This table reports calculated minimum direct gaps for 7 crystals that contain calcium. The calculations were made with r2SCAN+D3(BJ) in VASP. The crystal structures were relaxed beforehand with a different method, PBEsol. The mean atomic mass is fixed by the formula of each crystal and is therefore not a calculated result.

```
crystal     structure  mean atomic mass (u)  minimum direct gap (eV)
CaCu2SiTe4      I-42m                  88.2                     1.64
SrCaSn2O6        Amm2                  46.1                     3.12
CaSnO3            R-3                  41.4                     4.04
SrCaO2          P-6m2                  39.9                     3.88
CaCl2        fluorite                  37.0                     5.35
Sr2CaF6          Immm                  36.6                     7.81
CaH2CClO3        C2/m                  17.2                     4.08
```

As a tendency, the minimum direct gap and the mean atomic mass run in opposite directions: the crystals whose minimum direct gap is larger mostly have a mean atomic mass that is lower. CaSnO3 does not fit this tendency: its minimum direct gap is larger than that of SrCaO2 (4.04 eV against 3.88 eV), yet its mean atomic mass is higher (41.4 u against 39.9 u).